Consider the following 7 sheets that contain tungsten. Their minimum direct gap, electron affinity and ionisation energy were calculated using CP2K at the rev-vdW-DF2 level, and the results are given in the table. Before these calculations were made, each structure was relaxed using PBE+D3(BJ).

\begin{tabular}{lrrrr}
\hline
crystal & form & minimum direct gap (eV) & electron affinity (eV) & ionisation energy (eV) \\
\hline
WMoTe4 & single layer & 1.2 & 3.62 & 4.8 \\
WMoSe4 & 2 layers & 1.3 & 3.88 & 5.0 \\
WSe2 & single layer & 1.7 & 3.57 & 5.2 \\
W2Se3S & 2 layers & 1.4 & 4.08 & 5.4 \\
WS2 & single layer & 1.9 & 3.90 & 5.8 \\
W2MoS6 & single layer & 1.9 & 4.07 & 5.9 \\
NbReWS6 & single layer & 1.4 & 4.52 & 5.9 \\
\hline
\end{tabular}

Averaged over the 4 crystals that contain sulfur, the minimum direct gap comes to 1.6 eV, compared with 1.4 eV for the rest. As a general tendency, where the ionisation energy is higher, the minimum direct gap is larger too. Compare NbReWS6 with WSe2: NbReWS6 has the higher ionisation energy, 5.9 eV as against 5.2 eV, and yet its minimum direct gap (1.4 eV) is smaller than that of WSe2 (1.7 eV).